We calculated the net spin moment per atom, mean nearest-neighbour distance and formation energy of 13 crystals of space group P6_3/mmc with PBE, using VASP 6.6.1. The results are given in the table. The mean atomic mass follows directly from the formula and was not calculated.

| crystal | net moment per atom (μB) | mean nearest-neighbour distance (Å) | formation energy (eV/atom) | mean atomic mass (u) |
|---|---|---|---|---|
| GdAgPb | 2.437 | 3.02 | −0.39 | 157.44 |
| GdZnPb | 2.396 | 2.99 | −0.35 | 143.28 |
| GdCuPb | 2.363 | 2.88 | −0.36 | 142.67 |
| MnPtGe | 1.197 | 2.60 | −0.29 | 107.55 |
| TiCuBi | 0.335 | 2.79 | 0.09 | 106.80 |
| Co3Ir | 1.236 | 2.52 | 0.01 | 92.25 |
| LaZnNi2 | 0.000 | 2.65 | −0.34 | 80.42 |
| Mn3Sn | 1.299 | 2.53 | 0.12 | 70.88 |
| TiZn2 | 0.411 | 2.63 | −0.19 | 59.54 |
| MgVAs2 | 0.204 | 2.60 | −0.35 | 56.27 |
| BaMnO3 | 0.600 | 2.12 | −2.26 | 48.05 |
| MnInO3 | 0.790 | 2.00 | −1.63 | 43.55 |
| FeSi | 0.718 | 2.27 | 0.23 | 41.97 |

The mean nearest-neighbour distance is largest for GdAgPb and smallest for MnInO3. The mean nearest-neighbour distance tends to be larger in crystals whose mean atomic mass is higher. The tendency does not hold for Co3Ir and TiZn2. Although the mean atomic mass of Co3Ir is higher (92.25 u against 59.54 u), its mean nearest-neighbour distance is smaller (2.52 Å against 2.63 Å).